# Values of band gap and ionisation energy for films that contain aluminium

Calculations with HSE06@PBE in GPAW 26.7.0 yield the band gap and ionisation energy of the 9 films that contain aluminium in the table. Before these calculations, the structures were relaxed with PBE.

| crystal | crystal structure | film | band gap (eV) | ionisation energy (eV) |
|---|---|---|---|---|
| InAlSb2(11-20) | R3m | 11.4 Å | 1.106 | 4.96 |
| AlGa2Sb3(100) | Imm2 | 6.6 Å | 0.639 | 4.98 |
| Al2CS(11-20) | R3m | 6.9 Å | 1.987 | 5.38 |
| Al2Ga2SbP2N(11-20) | – | 8 Å, N at the surface | 2.002 | 5.69 |
| GaAlP2(100) | P-4m2 | 13.6 Å | 1.774 | 5.97 |
| InAlN2(11-20) | P3m1 | 10.0 Å | 1.957 | 6.04 |
| AlH3(11-20) | R-3c | 4.5 Å | 4.127 | 7.09 |
| Al2O3(001) | C2/m | 22.0 Å | 4.624 | 7.91 |
| AlGaO3(001) | C2/m | 16.8 Å | 3.239 | 8.40 |

As a tendency, crystals whose ionisation energy is higher also have a larger band gap. An exception is GaAlP2(100): its ionisation energy is higher than that of Al2CS(11-20) (5.97 eV against 5.38 eV), yet its band gap is smaller (1.774 eV against 1.987 eV). Also contrary to the tendency, InAlN2(11-20) has a higher ionisation energy than Al2Ga2SbP2N(11-20), 6.04 eV compared with 5.69 eV, while its band gap, at 1.957 eV, is smaller than the 2.002 eV found for Al2Ga2SbP2N(11-20). The 3 crystals that contain antimony have a mean band gap of 1.249 eV, the others one of 2.951 eV.